The table lists the Poisson's ratio, elastic constant C33 and formation energy of 6 crystals that contain iodine, calculated with PET-MAD-S 1.6 in UPET.

```json
[
  {"crystal": "Hg2AsI", "structure": "R3m", "Poisson's ratio": 0.370, "C33 (GPa)": 40.0, "formation energy (eV/atom)": -0.16},
  {"crystal": "Cd2SbI", "structure": "P4/mmm", "Poisson's ratio": 0.343, "C33 (GPa)": 82.0, "formation energy (eV/atom)": -0.22},
  {"crystal": "Cs3IBr2", "structure": "P-6m2", "Poisson's ratio": 0.316, "C33 (GPa)": 21.8, "formation energy (eV/atom)": -2.03},
  {"crystal": "K3SI", "structure": "R3", "Poisson's ratio": 0.292, "C33 (GPa)": 16.4, "formation energy (eV/atom)": -1.44},
  {"crystal": "ScV2IN2", "structure": "P-6m2", "Poisson's ratio": 0.284, "C33 (GPa)": 365.7, "formation energy (eV/atom)": -0.86},
  {"crystal": "CaIF", "structure": "P4/nmm", "Poisson's ratio": 0.260, "C33 (GPa)": 47.7, "formation energy (eV/atom)": -3.16}
]
```

At −0.16 eV/atom, Hg2AsI showed the highest formation energy of the table. CaIF showed the lowest formation energy, at −3.16 eV/atom. As a tendency, the Poisson's ratio was higher for crystals with a higher formation energy. Against this tendency, the Poisson's ratio of ScV2IN2 (0.284) was lower than that of Cs3IBr2 (0.316), even though its formation energy was higher (−0.86 eV/atom against −2.03 eV/atom).